## Calculated density and mean nearest-neighbour distance of crystals of space group P3m1

We compute the density and mean nearest-neighbour distance of 11 crystals of space group P3m1 with optB88-vdW, using SIESTA 5.4.2, and collect the results in the table below. We obtain the mean atomic mass from the chemical formula, not from the calculations.

| crystal | mean atomic mass (u) | density (g/cm³) | mean nearest-neighbour distance (Å) |
|---|---|---|---|
| In2SbP | 95.6 | 5.0 | 2.68 |
| TaCrSe2S2 | 75.8 | 6.4 | 2.46 |
| GeSn4C3 | 72.9 | 6.1 | 2.29 |
| In2CO | 64.4 | 6.1 | 2.23 |
| NbCrSe2S2 | 61.2 | 5.1 | 2.46 |
| Ga3InAsN3 | 55.1 | 5.8 | 2.08 |
| VCrSe2S2 | 54.2 | 4.8 | 2.40 |
| AlGaIn4N6 | 53.3 | 6.0 | 2.06 |
| TiNbMo2S8 | 49.1 | 4.3 | 2.45 |
| MgGePN | 35.5 | 3.4 | 2.06 |
| SiC | 20.0 | 2.9 | 1.82 |

The mean atomic mass and the density follow a common trend: where the mean atomic mass is higher, the density is usually higher too. One exception is In2SbP: its mean atomic mass is higher than that of In2CO (95.6 u against 64.4 u), yet its density is lower (5.0 g/cm³ against 6.1 g/cm³). A larger volume per atom explains why In2SbP is less dense than In2CO even with heavier atoms. Its 31.732 Å³ per atom exceeds the 17.392 Å³ of In2CO, and density depends on mean atomic mass divided by volume per atom. The density grows steadily through VCrSe2S2 4.8 g/cm³, NbCrSe2S2 5.1 g/cm³, TaCrSe2S2 6.4 g/cm³, where a single element descends its group.